## Calculated ionisation energy, minimum direct gap and electron affinity for films with (001) faces that contain chlorine

Below are the ionisation energy, minimum direct gap and electron affinity of 10 films with (001) faces that contain chlorine. We calculated them with r2SCAN, using VASP 6.6.1. Structural relaxation was done first, with PBEsol, not with the method used for the values here.

| crystal | crystal structure | film | ionisation energy (eV) | minimum direct gap (eV) | electron affinity (eV) |
|---|---|---|---|---|---|
| SiGe2Cl(001) | – | 10 Å, H-capped, Cl at the surface | 6.0 | 1.0 | 5.006 |
| Cs2AgAuCl4(001) | – | 11 Å, Au at the surface | 5.3 | 2.0 | 3.342 |
| AgCl(001) | rock salt | 5.4 Å | 5.9 | 2.7 | 4.027 |
| CsAgCl2(001) | – | 11 Å, Ag at the surface | 5.6 | 3.3 | 2.260 |
| Ba2Ca3Cl10(001) | – | 10 Å, Ba at the surface | 5.6 | 4.9 | 0.718 |
| CaCl2(001) | – | 10 Å, Ca at the surface | 7.1 | 5.8 | 1.337 |
| KCl(001) | rock salt | 15.6 Å | 6.5 | 5.8 | 0.721 |
| Na3Li2Cl5(001) | – | 14 Å, Li at the surface | 7.5 | 5.9 | 1.693 |
| NaCl(001) | – | 14 Å, Na at the surface | 7.0 | 5.9 | 1.090 |
| BaCl2(001) | Pnma | 9.4 Å | 7.2 | 6.0 | 1.163 |

- Crystals with a higher ionisation energy tend to have a larger minimum direct gap as well. The rule is not strict.
- SiGe2Cl(001) is an exception. Its ionisation energy is higher than that of CsAgCl2(001) (6.0 eV against 5.6 eV). Yet its minimum direct gap is smaller: 1.0 eV against 3.3 eV.
- The largest minimum direct gap belongs to BaCl2(001), with 6.0 eV. The smallest minimum direct gap belongs to SiGe2Cl(001), with 1.0 eV.
- The mean minimum direct gap is 2.7 eV for the 3 crystals that contain silver, and 5.0 eV for the rest.